# Crystals that contain titanium: formation energy, volume per atom and density of states near the Fermi level

This table collects calculated formation energy, volume per atom and density of states near the Fermi level for 7 crystals that contain titanium, obtained with vdW-DF2 in SIESTA.

```
crystal     structure  formation energy (eV/atom)  volume per atom (Å³)  DOS within 0.2 eV of the Fermi level (states/eV per atom)
Ti4ZnSiC2       P-6m2                     -0.6666                 14.24                                                        0.5
Ti4ZnGeC2       P-6m2                     -0.6786                 14.56                                                        0.5
Ti4ZnGaC2       P-6m2                     -0.6643                 14.70                                                        0.6
Ti3VB4             Pm                     -0.7134                 10.73                                                        0.5
HfTi2CN2         P3m1                     -1.5968                 11.25                                                        0.4
TiTaC2           R-3m                     -0.8293                 11.35                                                        0.3
Zr2HfTiSi4         Pm                     -0.5607                 17.86                                                        0.3
```

Among these crystals, the volume per atom is largest for Zr2HfTiSi4 (17.86 Å³) and smallest for Ti3VB4 (10.73 Å³). The formation energy and the volume per atom tend to rise together: a higher formation energy usually goes with a larger volume per atom. Ti4ZnSiC2 goes against this tendency: its formation energy is higher than that of Ti4ZnGeC2 (-0.6666 eV/atom against -0.6786 eV/atom), yet its volume per atom is smaller (14.24 Å³ against 14.56 Å³).